Computed band gaps for crystals that contain sulfur

The following table gives calculated values of band gaps for 12 crystals that contain sulfur. The calculations were carried out in GPAW at the PBEsol+D3(BJ) level. The structures used here were not relaxed in the present calculations but had previously been relaxed with r2SCAN+D3(BJ). The mean atomic mass listed for each crystal follows from its formula alone and does not come from the calculations.

```
crystal            mean atomic mass (u)  band gap (eV)
GaAuSeS (Cm)                         94            0.0
GaIn2SeS3 (P3m1)                     68            0.0
Ge4Se7S (Pm)                         73            0.0
AsS (rock salt)                      53            0.0
Ga2In2Te2SeS (Cm)                    92            0.3
In4Se3S (P3m1)                       91            0.4
SnSeS (P3m1)                         77            0.5
Sn4Se7S (Pm)                         88            0.6
Sn2Se3S (P2_1/m)                     84            0.7
Sb2S3 (Pnma)                         68            1.2
Cu2SO4 (Fddd)                        32            1.4
SbAsS2I2 (Pmc2_1)                    86            1.4
```

Splitting the table into the 8 crystals that contain selenium and the rest, we obtain mean band gap values of 0.3 eV and 1.0 eV, respectively. Across this table, the band gap and the mean atomic mass show no clear relation to each other. Calculations of this kind do not show whether all of these crystals can actually be made, and some of them exist only on paper.